Calculations with PBE in VASP supply the volume per atom and density of 12 crystals of space group P4/mmm that contain cobalt, and these values make up the table below. The column of mean atomic masses is derived from the formulas and not from the calculations.

\begin{tabular}{lrrr}
\hline
crystal & mean atomic mass (u) & volume per atom (Å³) & density (g/cm³) \\
\hline
AlCo & 43 & 11.6 & 6.2 \\
CoGe3 & 69 & 16.2 & 7.1 \\
Al6FeCo5 & 43 & 11.6 & 6.1 \\
SrCoN2 & 44 & 13.4 & 5.4 \\
CoH3 & 15 & 8.6 & 3.0 \\
Al3FeCo2 & 42 & 11.7 & 6.0 \\
Al6CoRu5 & 61 & 13.3 & 7.6 \\
Al3Co2Ni & 43 & 11.8 & 6.0 \\
Co2Si & 49 & 11.7 & 6.9 \\
CoNi3Si8 & 38 & 13.2 & 4.8 \\
Al6CoNi5 & 43 & 12.0 & 5.9 \\
Al4Co3Ni & 43 & 11.8 & 6.1 \\
\hline
\end{tabular}

Among these crystals, Al6CoRu5 has the highest density and CoH3 the lowest. In most cases, the crystals whose density is higher are also those whose mean atomic mass is higher. The tendency does not hold in every case. Compare AlCo and SrCoN2: the former has the higher density (6.2 g/cm³ against 5.4 g/cm³), but its mean atomic mass is lower (43 u against 44 u). The lower density of SrCoN2 compared with AlCo, despite its heavier atoms, is explained entirely by the space the atoms occupy. For SrCoN2 the volume per atom is 13.4 Å³, and for AlCo it is 11.6 Å³.